**Computed band gap, ionisation energy and electron affinity for films that contain sulfur**

Below are 10 films that contain sulfur with their band gap, ionisation energy and electron affinity. All values were calculated with LDA using PySCF. These calculations start from structures that were relaxed with r2SCAN beforehand.

| crystal | crystal structure | film | band gap (eV) | ionisation energy (eV) | electron affinity (eV) |
|---|---|---|---|---|---|
| HfSnS4(110) | Imma | 7.7 Å | 0.77 | 6.4 | 5.7 |
| Cd2SeS(100) | P4/nmm | 8.0 Å | 0.62 | 5.6 | 4.9 |
| Ag2S(100) | P4_32_12 | 4.5 Å | 0.43 | 5.2 | 4.8 |
| Cd3SeS2(110) | Cmc2_1 | 12.6 Å | 1.35 | 6.0 | 4.7 |
| In4CdSb4S(11-20) | R3m | 6.8 Å | 0.48 | 5.0 | 4.5 |
| Pb3Se2S(001) | Immm | 12.8 Å | 0.83 | 4.9 | 4.1 |
| Pb2SeS(100) | P4/nmm | 8.5 Å | 1.03 | 4.8 | 3.8 |
| KInS2(11-20) | R-3m | 3.9 Å | 2.48 | 5.4 | 2.9 |
| K4HfCS6(010) | Imm2 | 17.0 Å | 1.74 | 4.6 | 2.9 |
| KBiS2(11-20) | R-3m | 8.2 Å | 1.88 | 4.5 | 2.7 |

On the whole, a larger electron affinity goes along with a higher ionisation energy in this table. Pb3Se2S(001) doesn't follow this tendency: its electron affinity is larger than that of KInS2(11-20) (4.1 eV against 2.9 eV), yet its ionisation energy is lower (4.9 eV against 5.4 eV). On average, the electron affinity is 2.8 eV for the 3 crystals that contain potassium and 4.6 eV for the rest. At 5.7 eV, the electron affinity of HfSnS4(110) is the largest electron affinity here. The smallest electron affinity is that of KBiS2(11-20), at 2.7 eV.